Calculations with rVV10 in the unnamed plane-wave code gave the elastic constant C13, elastic constant C44 and density of 13 crystals of space group P-3m1, which are listed here.

```
crystal      C13 (GPa)  C44 (GPa)  density (g/cm³)
Ga2Fe2O5          63.8         41              5.4
YI                11.4          7              5.0
Si2SeS3           10.5          9              3.3
WMoSe4            14.1         14              7.7
TaNb3S8           14.8         14              5.0
Ga2GeBi2Te7       24.0          5              6.7
ZrPt3S8           25.0         15              6.3
BiTe              25.1         26              7.7
NiPtO4            31.5         17              7.9
TaWTe4            13.5         14              8.8
NiH2O2            29.5         32              3.9
VCrTe4            24.7         16              6.4
Sc4GeTe7          17.2         14              5.2
```

Sorting by the density does not bring the elastic constant C13 into any recognizable order.